Calculations with PBEsol, run in VASP, supply the electron affinity and surface energy relative to the bulk and H2 of the 9 films that contain germanium in the table.

```
crystal,crystal structure,film,electron affinity (eV),surface energy against bulk and H2 (J/m²)
Si3Ge(100),Pmn2_1,"11.6 Å, H-capped",3.69,0.22
Ge5Sn(11-20),P3m1,"6.2 Å, H-capped",3.59,0.32
Ge3Sn(11-20),P3m1,"8.3 Å, H-capped",3.53,0.32
SiGe3Sn2(010),Cm,"6.3 Å, H-capped",3.45,0.34
Si5Ge(100),I-4m2,"5.8 Å, H-capped",3.41,0.20
SiGe4(100),C2/m,"5.7 Å, H-capped",3.39,0.38
SiGe(010),Cm,"5.9 Å, H-capped",3.36,0.25
SiGe4Sn(11-20),P3m1,"4.1 Å, H-capped",3.16,0.27
SiGe2Sn(11-20),P3m1,"4.1 Å, H-capped",2.93,0.25
```

SiGe2Sn(11-20) has the smallest electron affinity of the set and Si3Ge(100) the largest, with 2.93 eV and 3.69 eV. The surface energy relative to the bulk and H2 and the electron affinity show no clear relation in this table.